Formation energy and band gap of crystals that contain strontium

The table lists 12 crystals that contain strontium. For each one it gives the formation energy and band gap. All values were calculated with r2SCAN in VASP.

| crystal | structure | formation energy (eV/atom) | band gap (eV) |
|---|---|---|---|
| SrCu2Sb2 | P4/nmm | -0.51 | 0.000 |
| SrGeTeSe6 | P312 | -0.37 | 0.000 |
| NaSr2SiCl | P4mm | -0.86 | 0.000 |
| SrNbAl2O6 | I-42m | -2.96 | 0.000 |
| Sr2NbSnO6 | P4/mmm | -2.78 | 0.000 |
| SrCaSb | I4/mmm | -1.11 | 0.351 |
| Sr2CdWO6 | I4/m | -2.63 | 3.571 |
| SrHf2SnO6 | Amm2 | -3.23 | 3.817 |
| Sr3ZrHfO7 | I4mm | -3.55 | 3.877 |
| BaSrHf2O6 | P4/mmm | -3.74 | 4.251 |
| SrZnF4 | Cmc2_1 | -3.41 | 5.090 |
| SrCl2 | fluorite | -2.84 | 5.939 |

Compare the band gap and formation energy columns. Mostly, where the band gap is larger, the formation energy is lower. The trend is not strict. For SrCaSb the band gap is 0.351 eV, for SrNbAl2O6 it is 0.000 eV. So SrCaSb has the larger band gap. But the formation energy of SrCaSb (-1.11 eV/atom) is higher than that of SrNbAl2O6 (-2.96 eV/atom).